We look at the basal-plane phonon-limited resistivity at 300 K and density of 14 crystals of space group P4/mmm. The numbers are calculated, not measured. The method is r2SCAN, and the program is the unnamed code.

\begin{tabular}{lrr}
\hline
crystal & basal-plane phonon-limited resistivity at 300 K (μΩ cm) & density (g/cm³) \\
\hline
Ti5Al4Cu & 19 & 4.36 \\
Al3PtRu2 & 7 & 9.77 \\
Hf3TiN4 & 25 & 11.88 \\
W3Mo & 5 & 16.96 \\
TiMo5 & 6 & 9.33 \\
AlRu2Si & 5 & 8.40 \\
Pt3Ir & 12 & 21.47 \\
Nb3AlCu2 & 14 & 7.78 \\
NbAl3Ni2 & 13 & 6.05 \\
TiTaRu2 & 37 & 11.90 \\
Ti2NiW & 22 & 9.56 \\
Al4Ni5Cu & 6 & 6.69 \\
NbAlMo2 & 55 & 8.03 \\
Nb5Mo3 & 7 & 9.18 \\
\hline
\end{tabular}

There is no clear tendency linking the density to the basal-plane phonon-limited resistivity at 300 K here.